**Calculated volume per atom and density for crystals of two elements**

For 10 crystals of two elements, volume per atom and density were calculated with PBEsol+D3(BJ), using VASP 6.6.1. The table gives the results. Mean atomic masses come from the formulas, not from the calculations.

| crystal | mean atomic mass (u) | volume per atom (Å³) | density (g/cm³) |
|---|---|---|---|
| LiCl (rock salt) | 21 | 15.3 | 2.293 |
| CaO (rock salt) | 28 | 13.2 | 3.519 |
| CuO (Cccm) | 40 | 10.4 | 6.320 |
| LiIn (Fd-3m) | 61 | 18.2 | 5.539 |
| SnO (Pmn2_1) | 67 | 16.6 | 6.721 |
| YCu (CsCl type) | 76 | 19.1 | 6.620 |
| InSe (P6_3/mmc) | 97 | 27.6 | 5.819 |
| In3Se (Cu3Au type) | 106 | 24.1 | 7.282 |
| TaSe2 (CdI2 type) | 113 | 19.7 | 9.532 |
| Bi2Se3 (R-3m) | 131 | 26.6 | 8.173 |

TaSe2 has the highest density in the table, 9.532 g/cm³. LiCl has the lowest, 2.293 g/cm³. The table shows a tendency: a higher density goes mostly with a higher mean atomic mass. The tendency does not always hold. For SnO, the density is higher than for InSe (6.721 g/cm³ against 5.819 g/cm³), and still its mean atomic mass is lower (67 u against 97 u). Why is InSe less dense than SnO when its atoms are heavier? Its volume per atom is 27.6 Å³, against 16.6 Å³. Density is mean atomic mass divided by volume per atom, so the extra room accounts for it.